Comparing cohesive energies across crystals with the wurtzite structure

Here we have calculated the cohesive energies for 12 crystals with the wurtzite structure, using AFQMC as the method and the unnamed code with VASP 6.6.1 as the program, and collected the results in a table. Before these calculations, the crystal structures had already been relaxed with a different method, r2SCAN. The values of mean atomic mass are not outcomes of the calculations but follow from the formula of each crystal.

| crystal | mean atomic mass (u) | cohesive energy (eV/atom) |
|---|---|---|
| BAs | 42.9 | 4.625 |
| AlAs | 51.0 | 3.899 |
| AlN | 20.5 | 5.853 |
| AlSb | 74.4 | 3.490 |
| BP | 20.9 | 5.254 |
| GaN | 41.9 | 4.607 |
| GaAs | 72.3 | 3.386 |
| AlP | 29.0 | 4.313 |
| MgO | 20.2 | 5.086 |
| GaP | 50.3 | 3.757 |
| MgSe | 51.6 | 3.595 |
| BSb | 66.3 | 4.149 |

Of all the crystals listed, AlN has the highest cohesive energy (5.853 eV/atom) and GaAs the lowest (3.386 eV/atom). In most cases, the crystal with the higher mean atomic mass of a pair is also the one whose cohesive energy is lower, so one property tends to fall as the other rises.

Not every pair follows the trend, however. BAs has a higher mean atomic mass than AlP, with 42.9 u compared with 29.0 u, but its cohesive energy of 4.625 eV/atom is higher than the 4.313 eV/atom of AlP. In AlN 5.853 eV/atom, AlP 4.313 eV/atom, AlAs 3.899 eV/atom, AlSb 3.490 eV/atom, one element is exchanged for the next heavier member of its group, and each exchange lowers the cohesive energy.